## Point defects in crystals that contain sulfur: gap between filled and empty levels and defect formation energy

All values in this table were calculated with PBEsol, using Quantum ESPRESSO. It covers the gap between filled and empty levels and defect formation energy of 13 point defects in crystals that contain sulfur.

```
crystal      crystal structure                                               defect  gap between filled and empty levels (eV)  defect formation energy (eV)
GeSb2Te3S                    –    Sb vacancy (site 1 of 2), sheet, cell of 27 atoms                                       0.0                         1.023
Zn2SeS                    P3m1  Zn vacancy (next to 3 S and 1 Se), cell of 35 atoms                                       0.0                         3.513
Zn2Cd4Se3S3               P3m1           Cd vacancy (site 3 of 4), cell of 35 atoms                                       0.0                         2.964
CdHgS2                   P-4m2                   Hg-on-S antisite, cell of 32 atoms                                       0.0                         2.744
Ga2CS                      R3m                     H interstitial, cell of 29 atoms                                       0.0                         0.544
Sc4S3O3                    R32                    Sc interstitial, cell of 31 atoms                                       0.0                        -0.706
Cd3Hg3Se4S2               P3m1           S vacancy (next to 4 Cd), cell of 35 atoms                                       0.1                         2.784
Pb5SeS4                   R-3m     Se-on-S antisite (site 2 of 2), cell of 30 atoms                                       0.2                         0.093
CrCuSO                      Pm            O vacancy (site 1 of 2), cell of 31 atoms                                       0.4                         3.260
MgCd3Se2S2                Cmm2                    Cd interstitial, cell of 33 atoms                                       0.7                         2.467
Cd2SeS                    P3m1                         Se vacancy, cell of 35 atoms                                       1.3                         2.366
Zn3CdSeS3                 P3m1                         Se vacancy, cell of 31 atoms                                       1.5                         1.234
Sr2SnS4                   Ama2            S vacancy (3-fold site), cell of 27 atoms                                       2.0                         1.494
```

The gap between filled and empty levels did not follow the defect formation energy in any evident way.

Defect energies were computed for neutral defects, with atoms exchanged against the pure elements.